The table below lists the mean nearest-neighbour distance and maximum atomic spin moment of 16 crystals that contain nickel, calculated at the PBEsol level with VASP.

```
crystal                mean nearest-neighbour distance (Å)  max. spin moment of an atom (μB)
MnCoNi3Pt3 (Pmm2)                                   2.5538                             3.430
Fe2Ni3S2 (R-3m)                                     2.2191                             3.174
FeNi6Pt (Pmm2)                                      2.4709                             2.859
FeCoNiPd (Pmmm)                                     2.5246                             2.848
MnFe2NiGe2 (P3m1)                                   2.3717                             2.597
ErNiBi (half-Heusler)                               2.7660                             2.596
MnCoNi2B2 (Cm)                                      2.0857                             2.192
NiAs2O4 (P4_2/mbc)                                  1.8308                             1.549
Co2NiB (Pnma)                                       2.0127                             1.127
Al4Co4NiRu (P4/mmm)                                 2.4545                             0.938
NiPt (Imm2)                                         2.5670                             0.769
Ni2Pt3Ru (C2/m)                                     2.6191                             0.525
Al3CoNiCu (Pm)                                      2.4692                             0.374
TiNi2Cu (R3m)                                       2.4965                             0.340
Al2Ni3Pt3 (Fmmm)                                    2.6015                             0.328
Ni4Cu5Pt (P4/mmm)                                   2.4364                             0.233
```

The maximum atomic spin moment is largest for MnCoNi3Pt3 (3.430 μB) and smallest for Ni4Cu5Pt (0.233 μB). Comparing the maximum atomic spin moment with the mean nearest-neighbour distance, we find no clear trend in this table. A mean maximum atomic spin moment of 2.869 μB is found for the 4 crystals that contain iron, against 1.200 μB for the remaining crystals.